Calculated maximum zone-centre phonon frequency without LO shift, transverse speed of sound and band gap of crystals of space group Pmn2_1

In the following table, 16 crystals of space group Pmn2_1 are compared by their maximum zone-centre phonon frequency without LO shift, transverse speed of sound and band gap, each value calculated with r2SCAN in the unnamed plane-wave code. Calculations of this kind do not show whether all of these crystals can be made, and some of them exist only on paper.

```
crystal     max. phonon at Γ, no LO shift (cm⁻¹)  transverse speed of sound (km/s)  band gap (eV)
CsRbPb2I6                                    117                              1.11            2.9
LiAgCl2                                      355                              1.18            2.9
CsRbPb2Cl6                                   225                              1.40            3.7
FeSbI                                        256                              2.73            0.6
FeAsI                                        281                              2.95            0.6
HfTiNi2Sn2                                   268                              3.00            0.5
FePI                                         389                              3.17            0.7
NbVO4                                        762                              3.34            0.0
HfTiN                                        585                              3.48            0.0
NbWC                                         687                              3.60            0.0
WMoC                                         692                              3.61            0.0
TiWN                                         615                              3.63            0.0
FeTeS                                        350                              3.68            0.7
VWC                                          722                              3.73            0.0
ZrTiN                                        571                              4.13            0.0
GaAlN2                                       734                              5.09            3.5
```

In most cases, a crystal with a higher transverse speed of sound also has a higher maximum zone-centre phonon frequency without LO shift. An exception to the tendency is found in ZrTiN and NbVO4, where the transverse speed of sound is higher for ZrTiN (4.13 km/s versus 3.34 km/s) while the maximum zone-centre phonon frequency without LO shift of ZrTiN is lower (571 cm⁻¹ versus 762 cm⁻¹). Close in transverse speed of sound (3.61 km/s and 3.68 km/s), the crystals WMoC and FeTeS are far apart in maximum zone-centre phonon frequency without LO shift, at 692 cm⁻¹ and 350 cm⁻¹. GaAlN2 has the highest transverse speed of sound in the table, 5.09 km/s, and CsRbPb2I6 the lowest transverse speed of sound, 1.11 km/s.